**Single layers: calculated mean nearest-neighbour distance and work function**

Here are the mean nearest-neighbour distance and work function I calculated for 15 single layers, using LDA as implemented in GPAW 26.7.0.

```
crystal    mean nearest-neighbour distance (Å)  work function (eV)
NbWS4                                   2.3942                 6.1
TiSnS4                                  2.4388                 6.4
GeSeS                                   2.4445                 5.8
HfNbS4                                  2.4609                 5.6
NbSnS4                                  2.4660                 5.8
TiSnSe2S2                               2.4765                 6.1
HfTaSe2S2                               2.4969                 5.2
Zr2VSe6                                 2.5322                 5.6
Ti2Te3S                                 2.5762                 5.0
ZrSnSe2S2                               2.5853                 6.0
HfSnSe4                                 2.6511                 6.0
ZrTeSe                                  2.7123                 5.2
Nb3I8                                   2.7795                 4.4
I                                       3.1559                 5.5
LaI2                                    3.2928                 4.0
```

No crystal in the table has a mean nearest-neighbour distance above that of LaI2, which is 3.2928 Å, or below that of NbWS4, which is 2.3942 Å. The mean nearest-neighbour distance and the work function broadly run against each other here, so that a larger mean nearest-neighbour distance usually comes with a smaller work function. ZrSnSe2S2 and HfNbS4 go against the trend. With a mean nearest-neighbour distance of 2.5853 Å, ZrSnSe2S2 lies above HfNbS4 at 2.4609 Å, while its work function is larger, at 6.0 eV against 5.6 eV. HfSnSe4 is likewise out of line when set next to HfTaSe2S2. It has the larger mean nearest-neighbour distance of the two (2.6511 Å, against 2.4969 Å for HfTaSe2S2), while its work function of 6.0 eV is larger than the 5.2 eV found for HfTaSe2S2.